## Tabulated elastic constant C11 and elastic constant C12 for crystals of space group P4/mmm

Collected below are the elastic constant C11 and elastic constant C12 of 15 crystals of space group P4/mmm, obtained from PET-OMat-S calculations carried out with UPET 0.3.1.

| crystal | C11 (GPa) | C12 (GPa) |
|---|---|---|
| CdSnO2 | 153.9 | 88.90 |
| Pb2TeS | 76.5 | 49.14 |
| LaZn2Re | 103.7 | 109.05 |
| FeCo2Ni | 235.9 | 150.41 |
| Ti2AlMo | 210.4 | 106.42 |
| VAg3 | 94.8 | 95.98 |
| Ca2TaFeO6 | 345.6 | 77.82 |
| GaAlN2 | 480.1 | 9.12 |
| SrCaCo2O4 | 194.2 | 133.49 |
| Co2NiPd | 324.4 | 78.23 |
| Sr2ZrCrO6 | 264.4 | 109.59 |
| ReTcO6 | 373.3 | 234.22 |
| AlCo2W | 370.9 | 90.77 |
| Al2PtRh | 193.8 | 214.58 |
| Ba2CeCrS6 | 97.5 | 29.04 |

Of the crystals listed, ReTcO6 has the highest elastic constant C12, at 234.22 GPa, and GaAlN2 the lowest, at 9.12 GPa. Ordering the crystals by elastic constant C11 does not bring any clear order into their values of elastic constant C12. Consider ReTcO6 and AlCo2W. Their elastic constant C11 is practically the same, 373.3 GPa against 370.9 GPa, but their elastic constant C12 is not, at 234.22 GPa against 90.77 GPa. Some of the crystals considered here exist only on paper. The calculations say nothing about whether each can be made.